## Values of density, maximum atomic spin moment, degree of spin polarisation near the Fermi level and volume per atom across crystals that contain iron

We ran r2SCAN calculations in the unnamed plane-wave code on 10 crystals that contain iron and collected their density, maximum atomic spin moment, degree of spin polarisation near the Fermi level and volume per atom in the table below.

```
crystal,density (g/cm³),max. spin moment of an atom (μB),degree of spin polarisation (%),volume per atom (Å³)
FeMo (CsCl type),9.2,2.58,15,13.74
InFeAgPd (F-43m),9.7,3.31,42,16.40
FePd3 (Cu3Au type),10.8,3.57,45,14.39
FeCo3 (Cu3Au type),8.7,2.92,55,11.07
FeNi (P4/mmm),8.5,2.95,55,11.16
Fe5Co3Ni2 (Cmmm),8.3,3.10,71,11.46
FeCu3 (Cu3Au type),8.6,3.03,74,11.83
FePbO2 (P4/mmm),8.7,3.45,92,14.09
ZnFeO2 (P4/mmm),6.5,3.50,98,9.83
SrFeO2 (P4/mmm),5.3,3.59,100,13.65
```

Crystals with a higher density tend to have a lower degree of spin polarisation near the Fermi level, though this is a tendency and not a strict rule. Take FePbO2 (density 8.7 g/cm³, degree of spin polarisation near the Fermi level 92 %) and FeNi (density 8.5 g/cm³, degree of spin polarisation near the Fermi level 55 %). The first has the higher density, but its degree of spin polarisation near the Fermi level is higher, which goes against the trend. We see the same kind of break with FePd3 and FeMo too. For density, FePd3 has 10.8 g/cm³ and FeMo has 9.2 g/cm³, so the density of FePd3 is higher. For degree of spin polarisation near the Fermi level, however, FePd3 has 45 % and FeMo has 15 %, which means the degree of spin polarisation near the Fermi level of FePd3 is higher. The 3 crystals that contain oxygen have a mean degree of spin polarisation near the Fermi level of 97 %. The others average 51 %. Of all the entries, SrFeO2 has the highest degree of spin polarisation near the Fermi level, at 100 %, and FeMo has the lowest, at 15 %.